Each of the 17 crystals that contain cobalt in the table was calculated with PBEsol in GPAW, and the rows give the resulting maximum atomic spin moment and Fermi velocity. Lattice and atomic positions were taken from an earlier relaxation carried out with PBE.

| crystal | structure | max. spin moment of an atom (μB) | mean Fermi velocity (×10⁵ m/s) |
|---|---|---|---|
| CoPt | R-3m | 1.913 | 3.8 |
| CoRh | R-3m | 1.853 | 3.4 |
| CoPd | R-3m | 1.939 | 3.4 |
| Al2CoRh | P4/mmm | 0.165 | 3.4 |
| AlCo | R-3m | 0.703 | 3.3 |
| CoNiPdPt | P4mm | 1.960 | 3.2 |
| CoNiRu | I4mm | 1.129 | 3.2 |
| TiCo2Sn | Heusler | 1.027 | 3.1 |
| FeCoAgPb | F-43m | 2.877 | 2.9 |
| CoNiCu | P3m1 | 1.673 | 2.9 |
| CoNiPt2 | Cmmm | 1.933 | 2.9 |
| AlCoRu | I4mm | 1.425 | 2.9 |
| Ti2CoCu | P4/mmm | 0.600 | 2.3 |
| MnCoNiPt | P4mm | 2.719 | 1.9 |
| Mn2FeCo | P4mm | 2.567 | 1.8 |
| TaCo2Cu | P4/mmm | 0.000 | 1.7 |
| Mn2CoSi | F-43m | 2.501 | 1.3 |

In the maximum atomic spin moment column, the top value is found for FeCoAgPb and the bottom value for TaCo2Cu, 2.877 μB and 0.000 μB respectively. Between the Fermi velocity and the maximum atomic spin moment, no consistent trend can be seen here.